Here you will find 9 crystals of space group P3m1, each with its volume per atom and density. None of these values are measured. They come from PBE calculations run in VASP.

<table>
<tr><th>crystal</th><th>volume per atom (Å³)</th><th>density (g/cm³)</th></tr>
<tr><td>Hf4H3</td><td>13.94</td><td>12.2</td></tr>
<tr><td>TaW2N4</td><td>12.36</td><td>11.6</td></tr>
<tr><td>LaHfO</td><td>21.50</td><td>8.6</td></tr>
<tr><td>Zn7O</td><td>14.92</td><td>6.6</td></tr>
<tr><td>InSb2As3</td><td>27.18</td><td>5.9</td></tr>
<tr><td>GaIn5As6</td><td>28.63</td><td>5.3</td></tr>
<tr><td>Y2CdO4</td><td>16.05</td><td>5.2</td></tr>
<tr><td>AlGa3Sb4</td><td>30.08</td><td>5.0</td></tr>
<tr><td>MgS</td><td>23.06</td><td>2.0</td></tr>
</table>

Across the table, a higher density tends to go with a smaller volume per atom. InSb2As3 and Y2CdO4 are an example where the tendency fails: the density of InSb2As3 is higher (5.9 g/cm³ against 5.2 g/cm³), and still its volume per atom, 27.18 Å³, is larger than the 16.05 Å³ found for Y2CdO4. The higher density of InSb2As3 comes from its heavier atoms. Their mean mass is 97.2 u, while for Y2CdO4 it is 50.6 u, and this outweighs the larger volume per atom of InSb2As3. The density is almost the same for GaIn5As6 (5.3 g/cm³) and Y2CdO4 (5.2 g/cm³), yet the volume per atom differs clearly, 28.63 Å³ against 16.05 Å³. The density ranges from 2.0 g/cm³ for MgS to 12.2 g/cm³ for Hf4H3.